# Worked example: the band gap, mean nearest-neighbour distance and density of crystals of space group C2 that contain selenium

The following table gives calculated values for the band gap, mean nearest-neighbour distance and density of 11 crystals of space group C2 that contain selenium. The calculations were carried out in the unnamed code with PBE.

```
crystal,band gap (eV),mean nearest-neighbour distance (Å),density (g/cm³)
Ga4FeAgSe8,0.000,2.436,5.05
GaAuGeTe2Se2,0.307,2.543,6.15
Te2Se,0.381,2.678,5.75
Pb4Te2SeS,0.597,3.026,7.63
Sc4Se2SO3,0.823,2.270,4.09
Ge3Se2O4,1.008,1.905,3.97
ZnHg2Se3,1.040,2.512,7.15
AlInHgSe2S2,1.280,2.408,5.01
Ti3Se2O4,1.392,1.943,2.67
Ge4Se7S,1.684,2.366,4.16
Si3Se2O4,2.509,1.776,3.11
```

The table suggests a connection between density and mean nearest-neighbour distance. Crystals with a higher density usually show a larger mean nearest-neighbour distance as well. Not every crystal fits this picture. For ZnHg2Se3 the density is 7.15 g/cm³, which is higher than the 5.75 g/cm³ of Te2Se, but for Te2Se the mean nearest-neighbour distance is 2.678 Å, and that of ZnHg2Se3, 2.512 Å, is smaller. The mean nearest-neighbour distance ranges from 1.776 Å for Si3Se2O4 to 3.026 Å for Pb4Te2SeS.